## Crystals that contain tellurium: band gap and formation energy

Here are 10 crystals that contain tellurium together with their band gap and formation energy. These values are calculated, not measured: the method is PBEsol, and the program is Quantum ESPRESSO. The mean atomic mass listed here follows from the formula and does not depend on the calculations.

```
crystal            mean atomic mass (u)  band gap (eV)  formation energy (eV/atom)
GaAgTeSe (P4mm)                    96.0            0.0                      0.0675
ZnTe (NiAs type)                   96.5            0.0                     −0.1392
Hg4TeSeS2 (Cm)                    134.1            0.0                     −0.1423
CdHg6Te4Se3 (R3m)                 147.4            0.0                     −0.1734
V2Te3 (P-31c)                      96.9            0.0                     −0.2764
MgNiTe4 (P2_1/c)                   98.9            0.0                     −0.3042
HgPb5TeSe5 (P3m1)                 146.6            0.0                     −0.3137
Na2LiTe3 (Cmcm)                    72.6            0.0                     −0.6731
Cs6ZnSnTe6 (Cm)                   124.8            1.1                     −0.8437
Mg4Te3S (Cm)                       64.0            1.8                     −0.9389
```

Reading down the formation energy column, GaAgTeSe has the highest value at 0.0675 eV/atom, and Mg4Te3S has the lowest at −0.9389 eV/atom. Now compare band gap with formation energy. On the whole, the crystals with a larger band gap are the ones whose formation energy is lower.